### Crystals of two elements: densities of states near the Fermi level

What follows is a table of 9 crystals of two elements. The densities of states near the Fermi level in it were calculated at the LDA level with FLEUR MaX-R8.1. Before these calculations, the structures had been relaxed with a different method, PBE. Unlike the other columns, the mean atomic mass is simply worked out from the formula.

```
crystal           DOS within 0.2 eV of the Fermi level (states/eV per atom)  mean atomic mass (u)
ScZn5 (P6/mmm)                                                         0.39                 61.98
AlW6 (Fmmm)                                                            0.51                161.43
Pd2Si (P6_3/mmc)                                                       0.47                 80.31
Pt2Ru3 (I4/mmm)                                                        1.14                138.67
FeAu4 (R-3m)                                                           0.63                168.75
TaPd3 (I4/mmm)                                                         0.38                125.05
Li2Ga (P6_3/mmc)                                                       0.35                 27.87
Ni4W (I4/m)                                                            0.94                 83.72
AlSb (Cmcm)                                                            0.40                 74.37
```

On the whole, mean atomic mass and density of states near the Fermi level rise together here. Where the mean atomic mass is higher, the density of states near the Fermi level is usually higher as well. For AlW6 and Ni4W, the mean atomic mass is 161.43 u and 83.72 u, and the density of states near the Fermi level is 0.51 states/eV per atom and 0.94 states/eV per atom. Here the crystal with the higher mean atomic mass has the lower density of states near the Fermi level, against the tendency. If you sort by density of states near the Fermi level, Pt2Ru3 comes out on top with 1.14 states/eV per atom and Li2Ga at the bottom with 0.35 states/eV per atom.